### Overview of volume per atom and net spin moment per atom in crystals of space group P4/mmm

The table below lists the volume per atom and net spin moment per atom of 8 crystals of space group P4/mmm, all calculated with MS2 in GPAW 26.7.0.

```
crystal    volume per atom (Å³)  net moment per atom (μB)
CeGa6Pd                  18.248                       0.1
BaFe2PbO6                11.790                       0.7
CoPt                     13.334                       1.1
Fe2NiPt                  12.358                       1.7
FePt                     13.595                       1.7
FeNi                     11.005                       1.7
Fe2Co5Ni                 11.028                       1.8
Mn2TeSe                  21.888                       2.4
```

If you compare volume per atom with net spin moment per atom row by row, no consistent trend shows up. The volume per atom spans from 11.005 Å³ for FeNi up to 21.888 Å³ for Mn2TeSe. The 5 crystals that contain iron have a mean volume per atom of 11.955 Å³. The others average 17.823 Å³.